Table of elastic constant C12, elastic constant C11, maximum zone-centre phonon frequency without LO shift and shear modulus for crystals that contain platinum

For each of 10 crystals that contain platinum, the table gives the elastic constant C12, elastic constant C11, maximum zone-centre phonon frequency without LO shift and shear modulus as calculated with PET-OMAD-S in UPET.

```
crystal,structure,C12 (GPa),C11 (GPa),"max. phonon at Γ, no LO shift (cm⁻¹)",shear modulus (GPa)
PtRu5,P-6m2,187,546,264.26,156.2
LiZnPt2,P4/mmm,127,182,460.65,57.7
Al2CuPt,P-6m2,102,159,343.46,47.4
LiGaCdPt,F-43m,101,113,333.02,21.6
BaSrPt2As2,P-3m1,100,138,213.47,25.1
Li2GaPt,F-43m,78,104,426.77,32.8
PtP2,Pa-3,77,360,489.07,98.8
Li2InPt,F-43m,73,87,378.73,21.0
ZnPtSn2,P-3m1,72,98,224.87,22.5
Li2Cd4AuPt,R3m,55,126,340.88,18.2
```

On the whole, a higher elastic constant C12 goes with a higher shear modulus. One departure from the tendency involves LiGaCdPt and PtP2. Although LiGaCdPt has the higher elastic constant C12 of the two, at 101 GPa against 77 GPa, its shear modulus of 21.6 GPa is lower than the 98.8 GPa of PtP2. With elastic constants C12 of 78 GPa and 77 GPa, Li2GaPt and PtP2 are hardly distinguishable by elastic constant C12, yet the shear modulus is 32.8 GPa for the one and 98.8 GPa for the other. The highest elastic constant C12 in the table belongs to PtRu5, at 187 GPa, and the lowest to Li2Cd4AuPt, at 55 GPa.